Crystals of space group I4/mmm: densities

For 17 crystals of space group I4/mmm, I give the densities below. These are calculated values, obtained with PBE as implemented in the unnamed code. I took the mean atomic mass from the formula, not from the calculations.

```
crystal   density (g/cm³)  mean atomic mass (u)
Li4C                 0.98                  7.95
YMg2O2               2.28                 33.90
B5C2                 2.60                 11.15
SiS3                 2.66                 31.07
Al4Ni                3.47                 33.32
TiC2                 4.13                 23.96
Cs2Au                4.24                154.26
Ge                   4.77                 72.63
As2O                 4.78                 55.28
GaAs2                5.03                 73.19
Ge2Sb3Se             5.68                 98.25
MgCd2O3              5.73                 49.52
Ga3In2               5.87                 87.76
Ge3Se                5.95                 74.22
Hf3Te               12.45                165.77
Ta2Ga               13.81                143.87
Ta                  16.60                180.95
```

For density, the range runs from 0.98 g/cm³ for Li4C up to 16.60 g/cm³ for Ta. Crystals with a higher density mostly have a higher mean atomic mass as well, though not in every case.

Compare MgCd2O3 with Cs2Au: MgCd2O3 has the higher density (5.73 g/cm³ versus 4.24 g/cm³), but a mean atomic mass (49.52 u) that is lower than that of Cs2Au (154.26 u). Density follows from mean atomic mass divided by volume per atom. For Cs2Au the volume per atom, 60.4 Å³, exceeds that of MgCd2O3, 14.4 Å³, by more than its mass exceeds that of MgCd2O3, so Cs2Au ends up the less dense crystal. The 3 crystals that contain carbon have a mean density of 2.57 g/cm³. The others average 6.67 g/cm³.